# Computed longitudinal speed of sound and Debye temperature in crystals that contain scandium

Here we consider 11 crystals that contain scandium and report their longitudinal speed of sound and Debye temperature, which were calculated at the MACE-MPA-0 level with MACE. Note that the mean atomic mass is determined by the composition, not by the calculations.

```
crystal      structure  longitudinal speed of sound (km/s)  mean atomic mass (u)  elastic Debye temperature (K)
Sc4InN5           I4/m                               8.448                    36                         750.41
ScAl2Ga5O12         R3                               7.765                    32                         641.46
ScAl3Ga4O12         P1                               7.559                    30                         617.56
Sc3In2N5          Immm                               7.501                    43                         640.97
Sc2AlIn2N5        C2/m                               7.396                    42                         620.99
ScAlGa4N6           Cm                               7.304                    36                         595.15
ScGa5N6             R3                               6.897                    40                         565.59
Sc4GeO8           C2/m                               6.869                    29                         527.46
Sc2AsS            R-3m                               6.245                    49                         466.05
ScGaInN3            Cm                               5.907                    45                         425.65
ScTaGa2           Pmmm                               4.793                    91                         335.83
```

At one end of the range stands Sc4InN5, with a longitudinal speed of sound of 8.448 km/s, and at the other ScTaGa2, with 4.793 km/s. In most cases, a crystal with a higher longitudinal speed of sound than another also has a higher Debye temperature. Among the departures from this tendency is ScAl3Ga4O12. Its longitudinal speed of sound of 7.559 km/s exceeds the 7.501 km/s of Sc3In2N5, whereas its Debye temperature (617.56 K) is lower than the 640.97 K found for Sc3In2N5.

These results do not establish that each crystal can actually be made. Some of the structures considered exist only on paper.